On the bulk modulus, mean nearest-neighbour distance, Young's modulus and density of crystals of four elements

The table below collects the bulk modulus, mean nearest-neighbour distance, Young's modulus and density of 13 crystals of four elements, all of which were calculated with PET-OMat-S in UPET 0.3.1.

```json
[
  {"crystal": "MnNi2Pt3Ru2", "structure": "Cmmm", "bulk modulus (GPa)": 162.3, "mean nearest-neighbour distance (Å)": 2.6468, "Young's modulus (GPa)": 239, "density (g/cm³)": 14.616},
  {"crystal": "Ta3Co3SiGe2", "structure": "P-6", "bulk modulus (GPa)": 204.3, "mean nearest-neighbour distance (Å)": 2.4421, "Young's modulus (GPa)": 226, "density (g/cm³)": 11.801},
  {"crystal": "MgHfTlAg", "structure": "F-43m", "bulk modulus (GPa)": 74.8, "mean nearest-neighbour distance (Å)": 3.0073, "Young's modulus (GPa)": 58, "density (g/cm³)": 10.212},
  {"crystal": "CoPt2RuSi4", "structure": "Pm", "bulk modulus (GPa)": 186.8, "mean nearest-neighbour distance (Å)": 2.3860, "Young's modulus (GPa)": 221, "density (g/cm³)": 9.786},
  {"crystal": "HfTi2CN2", "structure": "I4/mmm", "bulk modulus (GPa)": 252.5, "mean nearest-neighbour distance (Å)": 2.1229, "Young's modulus (GPa)": 411, "density (g/cm³)": 8.138},
  {"crystal": "La2Ga4FeNi", "structure": "Amm2", "bulk modulus (GPa)": 74.2, "mean nearest-neighbour distance (Å)": 2.6464, "Young's modulus (GPa)": 97, "density (g/cm³)": 6.868},
  {"crystal": "Zr2HfTi5N4", "structure": "Amm2", "bulk modulus (GPa)": 185.4, "mean nearest-neighbour distance (Å)": 2.1295, "Young's modulus (GPa)": 261, "density (g/cm³)": 6.590},
  {"crystal": "Ba2TiSnO6", "structure": "Amm2", "bulk modulus (GPa)": 114.3, "mean nearest-neighbour distance (Å)": 2.1463, "Young's modulus (GPa)": 187, "density (g/cm³)": 6.285},
  {"crystal": "ZrTiSiGe", "structure": "P2_1", "bulk modulus (GPa)": 132.8, "mean nearest-neighbour distance (Å)": 2.5718, "Young's modulus (GPa)": 188, "density (g/cm³)": 5.856},
  {"crystal": "B3SbAsP", "structure": "Cm", "bulk modulus (GPa)": 122.6, "mean nearest-neighbour distance (Å)": 2.0363, "Young's modulus (GPa)": 248, "density (g/cm³)": 4.970},
  {"crystal": "Si5Ge5SnC", "structure": "Cm", "bulk modulus (GPa)": 76.5, "mean nearest-neighbour distance (Å)": 2.2677, "Young's modulus (GPa)": 127, "density (g/cm³)": 4.230},
  {"crystal": "NaTiBrN", "structure": "R3m", "bulk modulus (GPa)": 66.9, "mean nearest-neighbour distance (Å)": 2.3998, "Young's modulus (GPa)": 91, "density (g/cm³)": 4.115},
  {"crystal": "Li2GaPTe", "structure": "P4/mmm", "bulk modulus (GPa)": 40.0, "mean nearest-neighbour distance (Å)": 2.5667, "Young's modulus (GPa)": 43, "density (g/cm³)": 3.967}
]
```

Of all the crystals listed, HfTi2CN2 shows the highest Young's modulus (411 GPa), while the lowest Young's modulus belongs to Li2GaPTe (43 GPa). The bulk modulus and the Young's modulus broadly move together in this set, so that crystals with a higher bulk modulus mostly show a higher Young's modulus as well. An exception can be seen in CoPt2RuSi4 compared with B3SbAsP, since CoPt2RuSi4 has a higher bulk modulus (186.8 GPa as opposed to 122.6 GPa) but a lower Young's modulus (221 GPa as opposed to 248 GPa). For the 3 crystals that contain nitrogen, the Young's modulus averages 254 GPa, whereas for the remaining crystals it averages 163 GPa.